## Computed formation energy and mean nearest-neighbour distance, crystals of space group C2/m

This data set lists the formation energy and mean nearest-neighbour distance of 8 crystals of space group C2/m. All values were calculated with PBEsol in VASP 6.6.1.

| crystal | formation energy (eV/atom) | mean nearest-neighbour distance (Å) |
|---|---|---|
| FeRuBi2O6 | −1.03 | 2.01 |
| Zr6C5 | −0.92 | 2.26 |
| Ta6CN2 | −0.87 | 2.16 |
| CdBiS2Br | −0.63 | 2.64 |
| NbVC2 | −0.54 | 2.10 |
| Pd3Sb4 | −0.37 | 2.71 |
| W5Se8 | −0.29 | 2.51 |
| InAg2 | −0.04 | 2.86 |

Of the crystals listed, FeRuBi2O6 has the smallest mean nearest-neighbour distance (2.01 Å) and InAg2 the largest (2.86 Å). On the whole, formation energy and mean nearest-neighbour distance rise together: where the formation energy is higher, the mean nearest-neighbour distance tends to be larger as well. The trend does not hold for NbVC2 and Zr6C5. Although NbVC2 has the higher formation energy of the two (−0.54 eV/atom versus −0.92 eV/atom), its mean nearest-neighbour distance of 2.10 Å is smaller than that of Zr6C5 (2.26 Å).